Using VASP 6.6.1 at the r2SCAN level, we computed the volume per atom, formation energy and density of 13 crystals of space group Immm. The table collects these results. No calculation is behind the mean atomic mass. The formula of each crystal determines it.

```
crystal     mean atomic mass (u)  volume per atom (Å³)  formation energy (eV/atom)  density (g/cm³)
Co3Ni2Si10                  38.3                12.608                      -0.430            5.049
Ni3Ru2Si10                  43.9                13.663                      -0.374            5.340
ZrV4N5                      36.5                 9.447                      -1.279            6.416
NiAg2                       91.5                14.926                       0.253           10.177
Co2MoB4                     36.7                 8.118                      -0.357            7.511
Mg5Cd2Se7                   64.2                21.255                      -1.213            5.018
TaW3Si8                     79.8                13.676                      -0.314            9.684
RbK2Cl3                     45.0                32.792                      -2.215            2.279
Sr3As2                      82.5                40.450                      -1.250            3.389
TaNbS5                      62.0                24.628                      -0.747            4.182
BaS2                        67.2                30.614                      -1.652            3.642
VW3Si8                      68.9                13.223                      -0.332            8.656
HfNb3O8                     48.8                11.977                      -3.025            6.761
```

Crystals with a larger volume per atom mostly have a lower density, although this is a tendency rather than a strict rule. A counterexample is found in NiAg2 and ZrV4N5: 14.926 Å³ against 9.447 Å³ in volume per atom, so NiAg2 has the larger volume per atom, but 10.177 g/cm³ against 6.416 g/cm³ in density, so its density is higher. NiAg2 ends up denser than ZrV4N5 even with the larger volume per atom. The mean atomic mass settles it: 91.5 u for NiAg2 against 36.5 u for ZrV4N5. Since density is just mean atomic mass divided by volume per atom, that difference in mass is the whole reason. With a volume per atom of 13.663 Å³ and 13.676 Å³, Ni3Ru2Si10 and TaW3Si8 are almost alike in this respect. Their density is not: 5.340 g/cm³ against 9.684 g/cm³.